## Calculated bulk modulus and heat capacity at 300 K: crystals with the zinc-blende structure

Let me start with what is in the table: 11 crystals with the zinc-blende structure and their bulk modulus and heat capacity at 300 K, each value from a UPET 0.3.1 calculation with PET-OMAD-S.

| crystal | bulk modulus (GPa) | isobaric heat capacity at 300 K (J/(K·mol of atoms)) |
|---|---|---|
| AlSb | 47 | 22.8 |
| BaO | 50 | 23.1 |
| TaC | 236 | 18.0 |
| CdS | 60 | 23.2 |
| AlP | 83 | 20.7 |
| BSb | 99 | 18.9 |
| GeSn | 49 | 23.8 |
| AlN | 194 | 15.5 |
| BeSe | 76 | 19.8 |
| ZnO | 143 | 20.2 |
| SiGe | 77 | 21.7 |

Most of the time, the crystal with the higher heat capacity at 300 K is the one with the lower bulk modulus. Not every pair fits. With 23.2 J/(K·mol of atoms), CdS has a higher heat capacity at 300 K than AlSb (22.8 J/(K·mol of atoms)), and still its bulk modulus of 60 GPa is higher than that of AlSb, 47 GPa. Look also at AlP and BeSe. With 20.7 J/(K·mol of atoms) against 19.8 J/(K·mol of atoms), AlP has the higher heat capacity at 300 K, but its bulk modulus of 83 GPa is higher than the 76 GPa of BeSe, so this pair breaks the tendency as well. Of all the crystals here, GeSn gives the highest heat capacity at 300 K, 23.8 J/(K·mol of atoms), and AlN the lowest heat capacity at 300 K, 15.5 J/(K·mol of atoms).